**Calculated minimum direct gaps of crystals that contain lead**

We report the minimum direct gaps of 12 crystals that contain lead, calculated at the HSE06@PBE level with GPAW 26.7.0. The geometries used here come from earlier relaxations with PBEsol. The mean atomic mass is set by the formula, not by the calculations.

```
crystal	structure	minimum direct gap (eV)	mean atomic mass (u)
Pb2TeSe	P-4m2	1.1	155
HgPbO2	R-3m	2.6	110
Cd5PbSe4S2	Cm	2.2	96
NbTlPb2O6	Amm2	2.8	81
Cs2SnPbCl6	P4/mmm	1.7	80
BaW2PbO8	I-4	5.3	70
CaPbO2	P-6m2	2.9	70
WGe3Pb3O12	R3	5.1	64
HfGePbO6	P2	3.8	62
Ga2PbO4	Cc	4.8	59
Pb2P2O7	P2_1/c	5.2	53
SiGe2PbO8	P3m1	3.1	42
```

Crystals with a higher mean atomic mass tend to have a smaller minimum direct gap. Compare BaW2PbO8 and SiGe2PbO8: the mean atomic mass is higher for BaW2PbO8 (70 u against 42 u), while the minimum direct gap of BaW2PbO8 is larger (5.3 eV against 3.1 eV). On average, the minimum direct gap is 4.0 eV for the 9 crystals that contain oxygen and 1.7 eV for the others. The minimum direct gap is largest for BaW2PbO8 (5.3 eV) and smallest for Pb2TeSe (1.1 eV).